# Table of minimum direct gap, surface energy and electron affinity for films with (110) faces

This table holds calculated minimum direct gap, surface energy and electron affinity for 11 films with (110) faces. I ran the calculations in GPAW at the PBEsol level.

```
crystal,crystal structure,film,minimum direct gap (eV),surface energy (J/m²),electron affinity (eV)
HfC(110),zinc blende,14.1 Å,0.37,2.13,3.02
MgS(110),rock salt,11.0 Å,1.76,1.01,3.35
GaP(110),zinc blende,9.6 Å,1.60,0.93,4.40
ZrNF(110),half-Heusler,7.3 Å,3.33,0.87,2.03
LuNbO4(110),I4_1/amd,5.0 Å,3.70,0.85,3.74
CaTe(110),rock salt,15.6 Å,1.27,0.69,3.01
Li3Sb(110),Fm-3m,9.2 Å,0.87,0.60,2.92
CdS(110),zinc blende,18.6 Å,1.29,0.44,4.69
K2HgO2(110),I4/mmm,8.3 Å,2.28,0.19,1.93
Pb4Se3S(110),P4/mmm,6.0 Å,1.20,0.18,3.18
CuCl(110),zinc blende,13.1 Å,1.12,-0.06,4.17
```

There is no clear tendency linking the minimum direct gap with the surface energy among these crystals. The minimum direct gap of LuNbO4(110), 3.70 eV, is the largest in the table, and that of HfC(110), 0.37 eV, is the smallest.